Calculated shear modulus, bulk modulus and mean nearest-neighbour distance of crystals of space group Pm-3m

This report covers 9 crystals of space group Pm-3m. Their shear modulus, bulk modulus and mean nearest-neighbour distance were obtained from PBEsol calculations carried out in the unnamed plane-wave code and are given in the following table.

| crystal | shear modulus (GPa) | bulk modulus (GPa) | mean nearest-neighbour distance (Å) |
|---|---|---|---|
| Ti4C3N | 208 | 278 | 2.135 |
| TaW3C4 | 171 | 380 | 2.183 |
| Lu3MgO | 57 | 82 | 2.515 |
| Ca3SnO | 50 | 60 | 2.585 |
| Mg3SnO | 49 | 74 | 2.354 |
| Sr3SnO | 39 | 49 | 2.757 |
| Sn3PbS4 | 32 | 62 | 2.891 |
| Sr4Te3S | 24 | 38 | 3.237 |
| CsRb3H4 | 8 | 12 | 3.015 |

The table shows a tendency for the mean nearest-neighbour distance to decrease as the shear modulus increases, though not without exceptions. Lu3MgO and Mg3SnO form an exception: the higher shear modulus belongs to Lu3MgO (57 GPa, compared with 49 GPa), whereas its mean nearest-neighbour distance (2.515 Å) is larger than that of Mg3SnO (2.354 Å). Along Mg3SnO 2.354 Å, Ca3SnO 2.585 Å, Sr3SnO 2.757 Å, where a single element descends its group, each step brings an increase in the mean nearest-neighbour distance. The values of mean nearest-neighbour distance are bounded by those of Sr4Te3S and Ti4C3N, at 3.237 Å and 2.135 Å respectively.